# Crystals with the rock-salt structure that contain nitrogen: calculated volume per atom and Fermi velocity

Using VASP with r2SCAN+rVV10, I calculated the volume per atom and Fermi velocity of 6 crystals with the rock-salt structure that contain nitrogen, as listed below. I took the mean atomic mass directly from the formula, as it did not come out of the calculations.

```
crystal  mean atomic mass (u)  volume per atom (Å³)  mean Fermi velocity (×10⁵ m/s)
VN                       32.5                 8.638                           4.415
MoN                      55.0                10.076                           6.153
TiN                      30.9                 9.473                           7.376
TaN                      97.5                10.637                          10.151
ZrN                      52.6                12.015                          10.524
HfN                      96.2                11.428                          11.252
```

Crystals with a higher Fermi velocity mostly had a larger volume per atom as well. One exception was TiN: its Fermi velocity was higher than that of MoN (7.376 ×10⁵ m/s against 6.153 ×10⁵ m/s), yet its volume per atom was smaller (9.473 Å³ against 10.076 Å³).

The volume per atom ranged from 8.638 Å³ for VN up to 12.015 Å³ for ZrN. Down one group, the volume per atom did not move consistently in one direction, as the series TiN 9.473 Å³, ZrN 12.015 Å³, HfN 11.428 Å³ showed.